**Calculated longitudinal speed of sound and mean nearest-neighbour distance of crystals that contain bromine**

GPAW 26.7.0 calculations with PBEsol supplied the longitudinal speed of sound and mean nearest-neighbour distance of the 12 crystals that contain bromine tabulated below.

```
crystal               structure  longitudinal speed of sound (km/s)  mean nearest-neighbour distance (Å)
Li6IBrCl4                  Cmmm                                4.44                                 2.51
HfTiBr6                   Fm-3m                                3.94                                 2.59
Cs2InAgBr2Cl4            I4/mmm                                3.22                                 2.81
Cs2Cd2Br5Cl              I4/mmm                                3.22                                 2.92
NaSn2AsBr2                P-6m2                                3.20                                 2.93
CsCdBr3        cubic perovskite                                3.13                                 2.97
CsGeI2Br                 P4/mmm                                2.95                                 3.07
RbSn2AsBr2                P-6m2                                3.11                                 3.11
KBr                   rock salt                                3.06                                 3.27
KTlBr2                    P-3m1                                2.40                                 3.27
Cs2BrCl                 Heusler                                2.60                                 3.60
Cs4I3Br                   Pm-3m                                2.09                                 3.78
```

The longitudinal speed of sound and the mean nearest-neighbour distance mostly move in opposite directions in this table. Against the trend, RbSn2AsBr2 combines a higher longitudinal speed of sound than CsGeI2Br (3.11 km/s versus 2.95 km/s) with a larger mean nearest-neighbour distance (3.11 Å versus 3.07 Å). Of the crystals listed, Li6IBrCl4 has the highest longitudinal speed of sound, 4.44 km/s, and Cs4I3Br the lowest, 2.09 km/s.